### Exercise: volume per atom and Debye temperature for a set of crystals that contain antimony

We begin with a table of 20 crystals that contain antimony, giving the volume per atom and Debye temperature of each as calculated with PBEsol in the program VASP.

```
crystal           structure  volume per atom (Å³)  elastic Debye temperature (K)
In4GeSb2Te            I-42m                 33.48                            194
GaIn2Sb3               P3m1                 32.63                            209
Al2GaIn3Sb6            P31m                 31.73                            223
BiSbTe2Se                C2                 30.50                            106
AlHgSbSe                R3m                 28.97                            203
GaIn2SbAs2            I-4m2                 28.29                            235
GaIn2SbAs2               Cm                 28.25                            242
Al3BiSbAs              P3m1                 27.92                            263
Ca2Mg3CdSb4              Cm                 27.83                            265
Al3GaSb3As              R3m                 27.49                            291
MgZnSi2Sb2As2            C2                 25.33                            284
Ga3SbAs2               P3m1                 24.63                            294
Al2BSb2As             I-4m2                 23.24                            344
AlGa2SbP2                Cm                 22.75                            367
AlB2Sb3                Imm2                 21.32                            378
TbNiSb         half-Heusler                 20.60                            303
NaLi2Sb             Heusler                 19.43                            331
Pd7Sb                 Fm-3m                 15.15                            263
K2TaSbO6             P4/mmm                 12.63                            632
Li2TaSbO6               R-3                 10.53                            603
```

The highest Debye temperature in the table belongs to K2TaSbO6, at 632 K, and the lowest to BiSbTe2Se, at 106 K. Crystals with a higher Debye temperature tend, on the whole, to have a smaller volume per atom. Compare Al2BSb2As with Pd7Sb: Al2BSb2As has the higher Debye temperature, 344 K as against 263 K, and yet its volume per atom (23.24 Å³) is larger than that of Pd7Sb (15.15 Å³).